# Films with (110) faces and their calculated density of states near the Fermi level and work function

Gathered in the table are 13 films with (110) faces, together with their density of states near the Fermi level and work function as calculated with GPAW 26.7.0 using LDA. The crystal structures used here had previously been relaxed with r2SCAN.

| crystal | crystal structure | film | DOS within 0.2 eV of the Fermi level (states/eV per atom) | work function (eV) |
|---|---|---|---|---|
| Cd(110) | I4/mmm | 13.6 Å | 0.30 | 4.23 |
| TiRu(110) | CsCl type | 10.8 Å | 0.70 | 4.74 |
| Al2RhIr(110) | P4/mmm | 8.4 Å | 0.43 | 5.23 |
| Ta2NbIr(110) | Heusler | 4.5 Å | 1.08 | 4.60 |
| Mo(110) | bcc | 6.6 Å | 1.03 | 4.96 |
| AuSn(110) | CsCl type | 9.9 Å | 0.46 | 4.59 |
| Cr2In(110) | I4/mmm | 4.3 Å | 0.98 | 4.95 |
| Al2CuIr(110) | Cmme | 8.6 Å | 0.38 | 4.96 |
| LiPd2Sn(110) | Heusler | 8.9 Å | 0.40 | 4.50 |
| V2In(110) | I4/mmm | 11.2 Å | 1.10 | 4.74 |
| Al3Ru2(110) | I4/mmm | 4.3 Å | 0.98 | 4.88 |
| AlRe2B2(110) | Cmmm | 11.7 Å | 0.50 | 5.13 |
| Sc6As2S(110) | C2/m | 14.1 Å | 1.29 | 3.54 |

No consistent connection between the density of states near the Fermi level and the work function emerges from these data. Cd(110) has the lowest density of states near the Fermi level in the table, 0.30 states/eV per atom, whereas that of Sc6As2S(110), 1.29 states/eV per atom, is the highest.